This table contains the net spin moment per atom and band gap of 10 crystals of space group R3. All values were obtained from calculations with LDA in GPAW. The calculations were performed on crystal structures that had first been relaxed with rev-vdW-DF2.

| crystal | net moment per atom (μB) | band gap (eV) |
|---|---|---|
| TiMnI6 | 0.625 | 0.211 |
| TiCrCl6 | 0.500 | 0.000 |
| Mo2GePbTe6 | 0.391 | 0.000 |
| CrCoCl6 | 0.375 | 0.838 |
| MnPbCl6 | 0.375 | 1.125 |
| LiAuReCl6 | 0.324 | 0.296 |
| CrFeBr3F3 | 0.250 | 0.425 |
| CrFeBr3Cl3 | 0.250 | 0.303 |
| MoSiSnO6 | 0.222 | 0.000 |
| LiAuMoCl6 | 0.222 | 0.000 |

Separating the 3 crystals that contain molybdenum from the remainder gives mean values of the band gap of 0.000 eV and 0.457 eV, respectively. The band gap does not appear to follow the net spin moment per atom in any consistent way across this set of crystals. Band gaps calculated with LDA are usually smaller than measured values.